The table lists the mean nearest-neighbour distance and work function of 15 films with (110) faces. All values were calculated with LDA in SIESTA.

| crystal | crystal structure | film | mean nearest-neighbour distance (Å) | work function (eV) |
|---|---|---|---|---|
| Pd(110) | fcc | 6.9 Å | 2.631 | 5.057 |
| PdSi(110) | P4/nmm | 9.6 Å | 2.419 | 5.050 |
| AlAuPt2(110) | – | 8 Å, Al at the surface | 2.673 | 5.030 |
| AlPt(110) | CsCl type | 4.3 Å | 2.602 | 5.030 |
| FeRu(110) | – | 8 Å, Ru at the surface | 2.466 | 4.828 |
| Zn2GaInNi4(110) | – | 8 Å, In at the surface | 2.408 | 4.502 |
| TiRu(110) | – | 9 Å, Ru at the surface | 2.560 | 4.483 |
| In2SbN(110) | – | 9 Å, N at the surface | 2.382 | 4.473 |
| Zn2GaNi4Pb(110) | – | 8 Å, Pb at the surface | 2.418 | 4.324 |
| MgCdAg2(110) | Heusler | 9.3 Å | 2.801 | 4.265 |
| ScSb(110) | rock salt | 10.2 Å | 2.838 | 4.255 |
| Li2ZnGe(110) | F-43m | 6.5 Å | 2.538 | 4.071 |
| Ti2NiRu(110) | – | 9 Å, Ni at the surface | 2.494 | 3.794 |
| Ti2C(110) | Fd-3m | 6.4 Å | 2.053 | 3.694 |
| Na3Bi(110) | – | 13 Å, Na at the surface | 3.167 | 3.189 |

Among these crystals, Pd(110) has the largest work function (5.057 eV) and Na3Bi(110) the smallest work function (3.189 eV). Between the mean nearest-neighbour distance and the work function, this table shows no clear connection. The 3 crystals that contain titanium have a mean work function of 3.990 eV. For the others, the mean is 4.506 eV. The mean nearest-neighbour distance of FeRu(110) is 2.466 Å, close to the 2.494 Å of Ti2NiRu(110). The work function, however, is 4.828 eV for FeRu(110) and 3.794 eV for Ti2NiRu(110).